**Formation energy and mean nearest-neighbour distance of crystals of four elements**

Here we give the formation energy and mean nearest-neighbour distance for 18 crystals of four elements. These are calculated values, obtained with PBEsol in GPAW 26.7.0. Unlike the other columns, the mean atomic mass comes from the formula alone, not from the calculations.

```json
[
  {"crystal": "NiPd2RuGe4", "structure": "Pm", "mean atomic mass (u)": 82.89, "formation energy (eV/atom)": -0.411, "mean nearest-neighbour distance (Å)": 2.43},
  {"crystal": "Cs2MgCdBr6", "structure": "P-6m2", "mean atomic mass (u)": 88.20, "formation energy (eV/atom)": -1.617, "mean nearest-neighbour distance (Å)": 2.92},
  {"crystal": "CdSn2Pb3Te6", "structure": "Cmmm", "mean atomic mass (u)": 144.75, "formation energy (eV/atom)": -0.308, "mean nearest-neighbour distance (Å)": 3.09},
  {"crystal": "Zr2HfTiSi4", "structure": "P2_1", "mean atomic mass (u)": 65.14, "formation energy (eV/atom)": -0.933, "mean nearest-neighbour distance (Å)": 2.54},
  {"crystal": "Cs2Zn3GeAs4", "structure": "C222", "mean atomic mass (u)": 83.43, "formation energy (eV/atom)": -0.320, "mean nearest-neighbour distance (Å)": 2.75},
  {"crystal": "CaWPb2O6", "structure": "Fm-3m", "mean atomic mass (u)": 73.43, "formation energy (eV/atom)": -1.949, "mean nearest-neighbour distance (Å)": 2.15},
  {"crystal": "TaW3Si7Ge", "structure": "Imm2", "mean atomic mass (u)": 83.47, "formation energy (eV/atom)": -0.399, "mean nearest-neighbour distance (Å)": 2.62},
  {"crystal": "Zr4SeC2S", "structure": "P-6m2", "mean atomic mass (u)": 62.49, "formation energy (eV/atom)": -1.427, "mean nearest-neighbour distance (Å)": 2.41},
  {"crystal": "Li2Al2SeS3", "structure": "C2", "mean atomic mass (u)": 30.37, "formation energy (eV/atom)": -1.222, "mean nearest-neighbour distance (Å)": 2.32},
  {"crystal": "Ba2NbSbS6", "structure": "P-3m1", "mean atomic mass (u)": 68.17, "formation energy (eV/atom)": -1.218, "mean nearest-neighbour distance (Å)": 2.65},
  {"crystal": "AlGa3SbAs3", "structure": "Amm2", "mean atomic mass (u)": 72.83, "formation energy (eV/atom)": -0.249, "mean nearest-neighbour distance (Å)": 2.49},
  {"crystal": "Ta3Nb3P4C2", "structure": "P-3m1", "mean atomic mass (u)": 80.79, "formation energy (eV/atom)": -0.543, "mean nearest-neighbour distance (Å)": 2.38},
  {"crystal": "ZnSnBiP", "structure": "I2_12_12_1", "mean atomic mass (u)": 106.01, "formation energy (eV/atom)": 0.019, "mean nearest-neighbour distance (Å)": 2.51},
  {"crystal": "Tl2BiSbS4", "structure": "C2/m", "mean atomic mass (u)": 108.47, "formation energy (eV/atom)": -0.384, "mean nearest-neighbour distance (Å)": 2.85},
  {"crystal": "ScPbBiTe4", "structure": "I-4m2", "mean atomic mass (u)": 138.79, "formation energy (eV/atom)": -0.463, "mean nearest-neighbour distance (Å)": 2.99},
  {"crystal": "CdCu2SnS4", "structure": "I-42m", "mean atomic mass (u)": 60.81, "formation energy (eV/atom)": -0.449, "mean nearest-neighbour distance (Å)": 2.34},
  {"crystal": "MgZn2HgTe4", "structure": "I-42m", "mean atomic mass (u)": 108.26, "formation energy (eV/atom)": -0.433, "mean nearest-neighbour distance (Å)": 2.68},
  {"crystal": "Si4GeSn3C8", "structure": "R3m", "mean atomic mass (u)": 39.82, "formation energy (eV/atom)": 0.330, "mean nearest-neighbour distance (Å)": 1.94}
]
```

The largest mean nearest-neighbour distance in the table, 3.09 Å, is found for CdSn2Pb3Te6. At the other end, Si4GeSn3C8 has the smallest mean nearest-neighbour distance, 1.94 Å. On the whole, the larger the mean nearest-neighbour distance, the higher the mean atomic mass. Compare Zr2HfTiSi4 and Ta3Nb3P4C2. The mean nearest-neighbour distance of Zr2HfTiSi4 (2.54 Å) is larger than that of Ta3Nb3P4C2 (2.38 Å), but the mean atomic mass of Zr2HfTiSi4 (65.14 u) is lower than that of Ta3Nb3P4C2 (80.79 u).